Calculated density and volume per atom for crystals that contain chlorine

Here we report the density and volume per atom for 9 crystals that contain chlorine, all calculated with PBE using the unnamed code.

```
crystal             density (g/cm³)  volume per atom (Å³)
Sr3Cl (Cu3Au type)             2.62                  47.3
Sr2FeCl (R-3m)                 3.88                  28.6
SnCl3 (Cu3Au type)             3.97                  23.5
Ga2PtCl4 (P4/mmm)              4.04                  28.0
MoCl (R-3m)                    5.75                  19.0
Ag3Cl (Cu3Au type)             7.74                  19.3
WCl (P4/mmm)                   9.89                  18.4
Hf2Cl (I4/mmm)                10.07                  21.6
Hf7Cl (P-6m2)                 12.34                  21.6
```

Crystals with a higher density mostly have a smaller volume per atom. Compare Hf2Cl with MoCl: Hf2Cl has a higher density (10.07 g/cm³ against 5.75 g/cm³), and still its volume per atom is larger (21.6 Å³ against 19.0 Å³). Although Hf2Cl has the larger volume per atom, it is denser than MoCl, because its atoms are heavier on average: 130.8 u against 65.7 u. The tendency likewise fails for Hf7Cl and WCl. With 12.34 g/cm³, the density of Hf7Cl is higher than the 9.89 g/cm³ of WCl, while the volume per atom of Hf7Cl is larger, at 21.6 Å³ against 18.4 Å³. Heavier atoms explain why Hf7Cl outweighs WCl in density even with a larger volume per atom: the mean atomic mass is 160.6 u for Hf7Cl and 109.6 u for WCl. Hf7Cl has the highest density in the table, at 12.34 g/cm³, and Sr3Cl has the lowest, at 2.62 g/cm³.